Point defects in crystals that contain molybdenum: maximum gap near the Fermi level and distance to the site's neighbours

The maximum gap near the Fermi level and distance to the site's neighbours of 10 point defects in crystals that contain molybdenum were calculated with r2SCAN in VASP 6.6.1 and are listed below.

```
crystal     crystal structure                      defect  max. gap near the Fermi level (eV)  mean distance to neighbours (Å)
MoSe2                       –              8.33% V, sheet                               1.444                           2.4838
Rb2MoO4                  C2/m   S-doped, cell of 28 atoms                               3.689                           2.2155
W2Mo2Se3S5                  –              16.7% I, sheet                               0.853                           2.9005
MoSeS                       –               25% Bi, sheet                               0.245                           2.7229
MgZnMo2O8                  P2   V-doped, cell of 24 atoms                               2.378                           1.7880
W2MoSe2S4                   –             16.7% Fe, sheet                               0.251                           2.3052
K2MoO4                   C2/m  Rb-doped, cell of 28 atoms                               4.752                           2.8937
Re2MoSe4                   P1   W-doped, cell of 28 atoms                               1.137                           2.6249
MoS2                        –             4.17% Cl, sheet                               1.497                           2.5027
Mo3Se4                    R-3   I-doped, cell of 28 atoms                               1.324                           2.7957
```

There is no clear relation between the distance to the site's neighbours and the maximum gap near the Fermi level of these crystals. Of the crystals, 3 contain oxygen. Their mean distance to the site's neighbours is 2.2991 Å, against 2.6194 Å for the others. W2Mo2Se3S5 with 16.7% I and Rb-doped K2MoO4: distance to the site's neighbours 2.9005 Å and 2.8937 Å, maximum gap near the Fermi level 0.853 eV and 4.752 eV. Almost equal in the one, clearly apart in the other. The largest distance to the site's neighbours belongs to W2Mo2Se3S5 with 16.7% I, at 2.9005 Å. The smallest belongs to V-doped MgZnMo2O8, at 1.7880 Å.